The table holds calculated elastic constant C12, density and elastic constant C11 of 14 crystals that contain titanium. Method: MACE-MPA-0. Program: MACE.

\begin{tabular}{lrrrr}
\hline
crystal & structure & C12 (GPa) & density (g/cm³) & C11 (GPa) \\
\hline
TiO2 & P3\_221 & 21.3 & 2.242 & 57.13 \\
TiSn3S8 & R-3m & 30.5 & 3.988 & 91.14 \\
MgTiNi2Bi2 & R3m & 53.4 & 8.553 & 128.61 \\
SrTiRu2Si2 & P4mm & 71.1 & 5.433 & 163.67 \\
Zr3TiSe8 & I-42m & 75.5 & 5.459 & 100.66 \\
TiGe2SnO6 & R3m & 101.0 & 5.038 & 172.23 \\
KYTi2O6 & P4/mmm & 108.7 & 4.484 & 306.00 \\
CaTiTeO2 & P4/mmm & 115.3 & 4.500 & 211.53 \\
TiMoN & R3m & 140.7 & 7.264 & 320.00 \\
Ti3Ta2CuPt4 & P4mm & 141.9 & 14.323 & 289.81 \\
Ti2ZnCdO6 & R3 & 142.4 & 5.365 & 282.29 \\
Ti4Al3C6 & P6\_3/mmc & 163.9 & 4.091 & 435.54 \\
TiHgPt2 & Heusler & 186.3 & 15.376 & 108.01 \\
TiNbW3N5 & P3m1 & 297.4 & 12.645 & 680.76 \\
\hline
\end{tabular}

Where the elastic constant C12 is higher, the elastic constant C11 is mostly higher too. TiHgPt2 and KYTi2O6 break the trend. The elastic constant C12 is higher for TiHgPt2 (186.3 GPa) than for KYTi2O6 (108.7 GPa). The elastic constant C11 is lower for TiHgPt2 (108.01 GPa) than for KYTi2O6 (306.00 GPa).